Calculated minimum direct gaps for crystals that contain aluminium

The values of minimum direct gaps shown here for 12 crystals that contain aluminium were obtained from calculations with PBE, run in SIESTA 5.4.2. The geometries of the crystals come from an earlier relaxation with PBEsol. The mean atomic mass depends only on the formula of a crystal and is therefore not part of the calculated results.

```
crystal            minimum direct gap (eV)  mean atomic mass (u)
Al3SbAs2 (P3m1)                      0.811                  58.8
VAlSe4 (I-4)                         0.776                  65.6
AlGaB2N4 (P3m1)                      3.069                  21.8
AlB5N6 (R3)                          5.718                  13.8
YSc2AlN4 (P2/m)                      0.231                  32.7
ZrAl2PbO6 (I-42m)                    2.831                  44.8
GaAlAs2 (Pmc2_1)                     1.149                  61.6
Al5GaN6 (P3m1)                       3.620                  24.1
Al2SiGeO7 (Cm)                       3.581                  24.2
AlGa5N6 (P3m1)                       2.287                  38.3
Y2Sc3AlN6 (Cm)                       0.944                  35.3
AlGa5P6 (Cm)                         1.848                  46.8
```

In most pairs of crystals, the one with the higher mean atomic mass has the smaller minimum direct gap. The comparison of GaAlAs2 with YSc2AlN4 runs against the tendency: the mean atomic mass of GaAlAs2 is higher (61.6 u against 32.7 u), whereas its minimum direct gap is larger (1.149 eV against 0.231 eV). The comparison of ZrAl2PbO6 with Y2Sc3AlN6 also runs against the tendency. The mean atomic mass of ZrAl2PbO6 is higher (44.8 u versus 35.3 u), but its minimum direct gap is larger (2.831 eV versus 0.944 eV). In minimum direct gap, the table spans from YSc2AlN4, at 0.231 eV, up to AlB5N6, at 5.718 eV.